**Computed distance to the site's neighbours, change in volume per atom and density of states near the Fermi level of selected point defects in crystals that contain boron**

Listed here are the distance to the site's neighbours, change in volume per atom and density of states near the Fermi level of 6 point defects in crystals that contain boron, as obtained from TPSS calculations run in VASP 6.6.1.

```
crystal  crystal structure                                         defect  mean distance to neighbours (Å)  change in volume (%)  DOS within 0.4 eV of the Fermi level (states/eV per atom)
WB3                   R-3m                                          25% V                             2.29                  -1.7                                                      0.112
InBSbN                P3m1                     Si-doped, cell of 36 atoms                             1.76                   2.8                                                      0.167
TiB2                P6/mmm                                       12.5% Nb                             2.40                   1.3                                                      0.174
V2B3                  Cmcm                                        16.7% C                             1.67                  -1.1                                                      0.459
ThTiB4                Cmmm                                        12.5% C                             1.84                  -2.5                                                      0.264
W2B                 I4/mcm  25% Re, −2% biaxial strain in the (001) plane                             2.74                  -1.2                                                      0.555
```

In this table, the distance to the site's neighbours and the change in volume per atom show no clear relation. The distance to the site's neighbours ranges from 1.67 Å for V2B3 with 16.7% C to 2.74 Å for W2B with 25% Re.